Crystals of three elements: formation energy and maximum atomic spin moment

This section collects formation energy and maximum atomic spin moment for 7 crystals of three elements. The values are results of PBEsol calculations carried out with VASP. The mean atomic mass requires no calculation of the crystal. It is obtained from the formula alone.

| crystal | formation energy (eV/atom) | max. spin moment of an atom (μB) | mean atomic mass (u) |
|---|---|---|---|
| AlNi6Pd (P4/mmm) | -0.195 | 0.4 | 61 |
| ZnNi2O4 (Imma) | -1.054 | 1.0 | 35 |
| CsTiCl3 (cubic perovskite) | -1.687 | 1.6 | 57 |
| In3Co4Au (P-6m2) | 0.396 | 1.8 | 97 |
| FeCo2Si (Heusler) | -0.402 | 2.7 | 50 |
| MnHgTe2 (Pmmm) | 0.036 | 4.1 | 128 |
| EuAl3Ga (I-4m2) | -0.328 | 6.5 | 61 |

The mean atomic mass and the formation energy tend to rise together: a higher mean atomic mass usually comes with a higher formation energy. Against this trend, CsTiCl3 has a higher mean atomic mass than ZnNi2O4 (57 u versus 35 u), and still the formation energy of CsTiCl3 is lower: -1.687 eV/atom against -1.054 eV/atom. At the upper end of the formation energy column stands In3Co4Au with 0.396 eV/atom. At the lower end stands CsTiCl3 with -1.687 eV/atom.